For 16 crystals that contain tellurium, density and volume per atom were computed at the PBE level using the unnamed code and are summarized in the table.

| crystal | density (g/cm³) | volume per atom (Å³) |
|---|---|---|
| Be5Te (P321) | 3.956 | 12.1 |
| MgCdTe3 (R-3m) | 4.807 | 35.9 |
| Zn3BeTe4 (Pmn2_1) | 5.375 | 27.6 |
| ScTe2 (fluorite) | 5.511 | 30.1 |
| TeO4 (Im-3m) | 5.564 | 11.4 |
| NbTe (zinc blende) | 5.668 | 32.3 |
| LaTe4 (F-43m) | 5.694 | 37.9 |
| TeO4 (P4_2/nmc) | 5.797 | 11.0 |
| BeTe3 (Im-3m) | 5.987 | 27.2 |
| TiTe2 (Pnnm) | 6.227 | 26.9 |
| Ti2TeO (P-3m1) | 6.519 | 15.2 |
| CdTe3 (I4/mmm) | 6.701 | 30.7 |
| Bi2Te5 (P-3m1) | 7.052 | 35.5 |
| Pb4TeSe3 (P4/mmm) | 7.843 | 31.6 |
| CoTeH (P6_3/mmc) | 7.998 | 13.0 |
| Bi2Te2O (R-3m) | 8.248 | 27.8 |

No clear relation between volume per atom and density is apparent in this set. The relation used is density = 1.6605 × mean atomic mass / volume per atom, with mass in u, volume in Å³ and density in g/cm³. Bi2Te2O has the highest density in the table (8.248 g/cm³), and Be5Te has the lowest density (3.956 g/cm³).

The densities reported here are likely slightly low, since PBE usually gives volumes slightly above measured ones.